Magnetocrystalline anisotropy energy and bulk modulus of crystals that contain manganese

Values of magnetocrystalline anisotropy energy and bulk modulus for 12 crystals that contain manganese are given below. They were computed with the unnamed plane-wave code using r2SCAN.

| crystal | structure | magnetic anisotropy, positive for an easy axis (meV/atom) | bulk modulus (GPa) |
|---|---|---|---|
| MnCoRhGe | F-43m | 0.00 | 196.5 |
| Mn4Co3Pt | P4/mmm | 0.31 | 194.8 |
| Mn4Co3Ni | P4/mmm | 0.01 | 192.9 |
| MnAlNiRh | Pmmm | -0.11 | 178.7 |
| Mn4Co3Pd | P4/mmm | 0.03 | 178.5 |
| MnGaNiRh | Pmmm | -0.11 | 177.2 |
| MnInNiRh | Pmmm | -0.09 | 157.0 |
| SrMnSO6 | P312 | 0.01 | 131.9 |
| SrMnSeO6 | P312 | 0.01 | 119.5 |
| SrMnWO6 | P312 | 0.01 | 110.3 |
| MnNiSn | P6_3/mmc | 0.05 | 108.2 |
| BaSrMn2F12 | R-3m | -0.01 | 62.5 |

Mean magnetocrystalline anisotropy energy: -0.08 meV/atom for the 4 crystals that contain rhodium, 0.05 meV/atom for the rest. In this table, bulk modulus does not follow magnetocrystalline anisotropy energy in any clear way.

Some of these crystals exist only on paper. Calculations of this kind cannot show which of them can be made.